Minimum direct gap, lattice parameter a and effective hole mass for crystals of space group Immm that contain nitrogen

This table collects 8 crystals of space group Immm that contain nitrogen together with their minimum direct gap, lattice parameter a and effective hole mass. The values come from calculations with PBEsol, run in VASP 6.6.1.

| crystal | minimum direct gap (eV) | a (Å) | hole mass (mₑ) |
|---|---|---|---|
| GaIn2N3 | 0.40 | 3.179 | 0.64 |
| Y2Sc2InN5 | 0.59 | 3.306 | 0.43 |
| YIn2N3 | 0.63 | 3.347 | 0.45 |
| Ga4InN5 | 0.76 | 3.039 | 0.60 |
| YSc2Ga2N5 | 0.94 | 3.153 | 0.40 |
| Sc2AlN3 | 1.51 | 3.061 | 0.39 |
| Sc2GaN3 | 1.64 | 3.111 | 0.43 |
| Al4InN5 | 3.19 | 2.940 | 1.57 |

The lattice parameter a and the minimum direct gap tend to move in opposite directions: where the lattice parameter a is larger, the minimum direct gap is mostly smaller. YIn2N3 and GaIn2N3 go against this. With 3.347 Å, YIn2N3 has the larger lattice parameter a (for GaIn2N3 it is 3.179 Å), but the minimum direct gap of YIn2N3, 0.63 eV, is larger than that of GaIn2N3, 0.40 eV. We can split the table into two groups: 3 crystals that contain yttrium, with a mean lattice parameter a of 3.269 Å, and the rest, with a mean of 3.066 Å.